Using r2SCAN as implemented in the unnamed code, we computed the surface energy, mean nearest-neighbour distance and work function of 17 films that contain nitrogen. The table below summarizes these values.

```
crystal          crystal structure    film  surface energy (J/m²)  mean nearest-neighbour distance (Å)  work function (eV)
ZrTi2N2O(110)                 I4mm  10.9 Å                  1.236                                 2.10               2.219
HfTi2CN2(110)               I4/mmm   4.4 Å                  1.588                                 2.09               2.590
Zr2CN(110)                  P4/mmm  11.5 Å                  1.600                                 2.24               2.784
HfTi5N6(100)                  C2/m   6.5 Å                  1.727                                 2.09               2.794
ZrTiVN3(11-20)                P3m1   7.6 Å                  2.520                                 1.99               2.977
ZrHfCN(11-20)                  R3m   9.8 Å                  3.323                                 2.20               3.040
ZrHfTiN3(11-20)               P3m1   7.8 Å                  2.839                                 2.10               3.106
Ti2CN(110)                  P4/mmm   8.6 Å                  1.556                                 2.07               3.442
Sc4InN5(100)                  C2/m   9.2 Å                  3.439                                 2.08               3.474
Zr3TiN2(010)                  Amm2   3.8 Å                  2.290                                 2.15               3.503
Nb2CN(11-20)                  R-3m   6.3 Å                  2.852                                 2.09               3.676
HfVN2(001)                    Pmmn  10.2 Å                  2.557                                 2.12               3.757
V3GeN(110)                    Cmcm  11.5 Å                  2.358                                 2.05               3.886
NbN(110)               zinc blende  13.5 Å                  0.290                                 2.01               3.980
InN(110)                 rock salt   9.9 Å                  1.801                                 2.25               4.521
V8N(100)                  P4_2/mnm  17.2 Å                  2.928                                 2.20               4.760
MoN(10-10)                P6_3/mmc  12.4 Å                  2.225                                 2.13               4.817
```

The mean nearest-neighbour distance ranges from 1.99 Å for ZrTiVN3(11-20) up to 2.25 Å for InN(110). Across these crystals, knowing the mean nearest-neighbour distance says little about the surface energy. ZrTi2N2O(110) and Nb2CN(11-20) have nearly the same mean nearest-neighbour distance (2.10 Å and 2.09 Å), but their surface energy differs clearly, at 1.236 J/m² and 2.852 J/m².